# Calculated phonon-limited resistivity at 300 K, electron mean free path at 300 K, density and electron–phonon coupling constant of crystals of three elements

The table lists the phonon-limited resistivity at 300 K, electron mean free path at 300 K, density and electron–phonon coupling constant of 6 crystals of three elements, calculated with r2SCAN in the unnamed code.

| crystal | resistivity from phonons at 300 K (μΩ cm) | electron mean free path at 300 K (nm) | density (g/cm³) | electron–phonon coupling λ |
|---|---|---|---|---|
| InNi3Sn2 (P6/mmm) | 8.32 | 19.61 | 8.60 | 0.149 |
| HfTi2C3 (Immm) | 15.48 | 18.61 | 7.83 | 0.229 |
| HfWSi (Ima2) | 44.54 | 5.48 | 13.32 | 0.306 |
| NiPdSi2 (Pmn2_1) | 13.72 | 10.00 | 6.85 | 0.320 |
| BaAlGa (P-6m2) | 74.98 | 4.42 | 4.32 | 0.451 |
| TiMoN2 (P312) | 81.39 | 2.85 | 7.29 | 0.674 |

As a tendency, the density is lower where the electron–phonon coupling constant is larger. HfWSi breaks this tendency: its electron–phonon coupling constant is larger than that of InNi3Sn2 (0.306 against 0.149), yet its density is higher (13.32 g/cm³ against 8.60 g/cm³).